Point defects in crystals that contain arsenic: defect formation energy, maximum shift of a host atom and maximum gap near the Fermi level

Below are 6 point defects in crystals that contain arsenic with their defect formation energy, maximum shift of a host atom and maximum gap near the Fermi level, calculated with LDA using the unnamed plane-wave code.

| crystal | crystal structure | defect | defect formation energy (eV) | max. shift of a host atom (Å) | max. gap near the Fermi level (eV) |
|---|---|---|---|---|---|
| AlGaInAs3 | Cm | In-on-Al antisite (site 2 of 2), cell of 36 atoms | 0.64 | 0.140 | 0.502 |
| MgBe2As2 | P-3m1 | Be-on-Mg antisite, cell of 45 atoms | 1.92 | 0.113 | 0.292 |
| GaAlAs2 | P-4m2 | As-on-Ga antisite, cell of 64 atoms | 2.03 | 0.138 | 0.303 |
| Al5GaAs3P2N | Cm | As vacancy (site 1 of 3), cell of 35 atoms | 2.51 | 0.500 | 0.587 |
| Al2AsP | R3m | As interstitial, cell of 53 atoms | 3.14 | 1.063 | 0.670 |
| Ga2In3As2P3 | Imm2 | Ga vacancy (next to 4 P), cell of 29 atoms | 4.19 | 0.205 | 0.428 |

Ordering the crystals by rising maximum gap near the Fermi level puts them roughly in order of rising maximum shift of a host atom too. The tendency does not hold for the In-on-Al antisite in AlGaInAs3 and the Ga vacancy in Ga2In3As2P3. With 0.502 eV, the In-on-Al antisite in AlGaInAs3 has a larger maximum gap near the Fermi level than the Ga vacancy in Ga2In3As2P3 (0.428 eV), while its maximum shift of a host atom, 0.140 Å, is smaller than that of the Ga vacancy in Ga2In3As2P3 (0.205 Å). The 3 crystals that contain phosphorus have a mean maximum shift of a host atom of 0.589 Å, the rest one of 0.130 Å. The range of maximum shift of a host atom runs from 0.113 Å for the Be-on-Mg antisite in MgBe2As2 up to 1.063 Å for the As interstitial in Al2AsP. We consider neutral defects only. Atoms removed or added are exchanged with the pure elements.